### Single layers: calculated band gap, electron affinity and ionisation energy

The values of band gap, electron affinity and ionisation energy below were calculated, not measured. They cover 6 single layers and were obtained with vdW-DF-cx in Quantum ESPRESSO. Structure relaxation was done separately, with PBE+D3(BJ).

| crystal | band gap (eV) | electron affinity (eV) | ionisation energy (eV) |
|---|---|---|---|
| Bi2Te3 | 1.06 | 4.412 | 5.476 |
| PtSeS | 1.45 | 4.545 | 5.994 |
| InTe | 1.57 | 3.994 | 5.569 |
| MoS2 | 1.79 | 4.251 | 6.046 |
| ZrNCl | 1.89 | 4.882 | 6.771 |
| ZrMo2O8 | 3.24 | 5.627 | 8.868 |

On the whole, the band gap follows the ionisation energy upward. One exception involves PtSeS and InTe. Of the two, PtSeS has the higher ionisation energy, 5.994 eV to 5.569 eV. Its band gap, at 1.45 eV, is smaller than the 1.57 eV of InTe.